In the following table you will find 14 point defects in crystals that contain indium together with their change in volume per atom and distance to the site's neighbours. All of these numbers were calculated with r2SCAN in the unnamed code.

\begin{tabular}{lrrrr}
\hline
crystal & crystal structure & defect & change in volume (\%) & mean distance to neighbours (Å) \\
\hline
Sc4In3N7 & C2/m & S-doped, cell of 28 atoms & 3.911 & 2.5044 \\
In2S3 & R-3c & Bi-doped, cell of 30 atoms & 3.643 & 2.9429 \\
InN & wurtzite & 12.5\% Pb & 2.765 & 2.2533 \\
Ba3In2SeO5 & P4/mmm & Bi-doped, cell of 44 atoms & 1.830 & 3.9252 \\
In4SbAs2P & P3m1 & Se-doped, cell of 32 atoms & 1.750 & 2.7979 \\
AlGaIn2O6 & P-6m2 & Zr-doped, cell of 30 atoms & 0.938 & 2.1484 \\
Ga3In4AsP6 & Cm & Si-doped, cell of 28 atoms & 0.528 & 2.4881 \\
AlIn3P3N & Amm2 & 25\% Ge & 0.418 & 2.3290 \\
InNi & CsCl type & 6.25\% Co & 0.205 & 2.7119 \\
GaIn2Sb2As & Cm & Al-doped, cell of 36 atoms & -0.001 & 2.6233 \\
Al3GaIn2As6 & C2/m & Cd-doped, cell of 36 atoms & -0.175 & 2.9104 \\
AlIn5Sb2P4 & P3m1 & As-doped, cell of 36 atoms & -1.268 & 2.5985 \\
In5Bi2P3 & I-4m2 & 20\% Si & -4.845 & 2.5464 \\
ScInN2 & P3m1 & 25\% Ti & -8.421 & 2.0290 \\
\hline
\end{tabular}

Of all the crystals here, S-doped Sc4In3N7 has the largest change in volume per atom (3.911 %), while ScInN2 with 25% Ti has the smallest (−8.421 %). There is no clear tendency linking the changes in volume per atom and the distances to the site's neighbours of these crystals.